Calculated values of band gap and mean nearest-neighbour distance are tabulated for 8 crystals that contain lead. The method is rev-vdW-DF2 and the program Quantum ESPRESSO.

<table>
<tr><th>crystal</th><th>structure</th><th>band gap (eV)</th><th>mean nearest-neighbour distance (Å)</th></tr>
<tr><td>SiPb5O8</td><td>P-1</td><td>2.04</td><td>2.0091</td></tr>
<tr><td>PbF4</td><td>I4/mmm</td><td>1.91</td><td>2.0614</td></tr>
<tr><td>SiPb6C3</td><td>R3m</td><td>0.00</td><td>2.3490</td></tr>
<tr><td>TiPbCl6</td><td>R3</td><td>2.02</td><td>2.4176</td></tr>
<tr><td>PbPTe3</td><td>R-3</td><td>0.46</td><td>2.6185</td></tr>
<tr><td>ZrGe2PbTe5</td><td>P3m1</td><td>0.00</td><td>2.8893</td></tr>
<tr><td>Pb8Se7S</td><td>Pmmm</td><td>0.33</td><td>3.0544</td></tr>
<tr><td>SnPb4Te4Se</td><td>P4mm</td><td>0.00</td><td>3.2041</td></tr>
</table>

The mean band gap is 0.15 eV over the 3 crystals that contain tellurium and 1.26 eV over the remainder. There is a general tendency for the band gap to decrease as the mean nearest-neighbour distance increases. The tendency does not hold for PbPTe3 and SiPb6C3. Although PbPTe3 has the larger mean nearest-neighbour distance of the two (2.6185 Å, 2.3490 Å), its band gap of 0.46 eV is larger than the 0.00 eV of SiPb6C3.